Crystals of space group R3m: mean nearest-neighbour distance and maximum zone-centre phonon frequency without LO shift

The following table contains calculated values of mean nearest-neighbour distance and maximum zone-centre phonon frequency without LO shift for 19 crystals of space group R3m. The calculations were carried out in SevenNet with SevenNet-l3i5.

| crystal | mean nearest-neighbour distance (Å) | max. phonon at Γ, no LO shift (cm⁻¹) |
|---|---|---|
| Zn2Ge2C3 | 1.9939 | 615 |
| Zn3Hg2O5 | 2.0502 | 539 |
| TiZnCS | 2.0839 | 757 |
| Sc2CO | 2.0903 | 690 |
| B5SbAs4 | 2.0923 | 656 |
| TiWC | 2.1064 | 552 |
| HfTaSiC | 2.3508 | 549 |
| CoCuSi2As2 | 2.3872 | 376 |
| AlInP2 | 2.4262 | 408 |
| Zr5AlSiC3 | 2.4326 | 596 |
| LiSbSeO | 2.4631 | 304 |
| TiAgS2 | 2.5353 | 333 |
| Zn2TeSe | 2.5415 | 193 |
| Al2Cu2Rh | 2.5569 | 375 |
| Zn2Pb3Se2S3 | 2.5912 | 269 |
| GaAlSb2 | 2.6828 | 264 |
| AgPd2Sn | 2.7617 | 165 |
| CaMg2HgSe4 | 2.8338 | 263 |
| Cs2TiI3Br3 | 2.9478 | 217 |

The mean nearest-neighbour distance ranges from 1.9939 Å for Zn2Ge2C3 to 2.9478 Å for Cs2TiI3Br3. A larger mean nearest-neighbour distance mostly goes with a lower maximum zone-centre phonon frequency without LO shift in this table, but not in every case. An exception to this tendency is formed by B5SbAs4 and Zn3Hg2O5. The mean nearest-neighbour distance of B5SbAs4 is larger (2.0923 Å against 2.0502 Å), yet its maximum zone-centre phonon frequency without LO shift (656 cm⁻¹) is higher than that of Zn3Hg2O5 (539 cm⁻¹). The mean nearest-neighbour distance of Zr5AlSiC3 (2.4326 Å) is close to that of LiSbSeO (2.4631 Å). Their maximum zone-centre phonon frequency without LO shift, however, differs clearly, with 596 cm⁻¹ for Zr5AlSiC3 against 304 cm⁻¹ for LiSbSeO.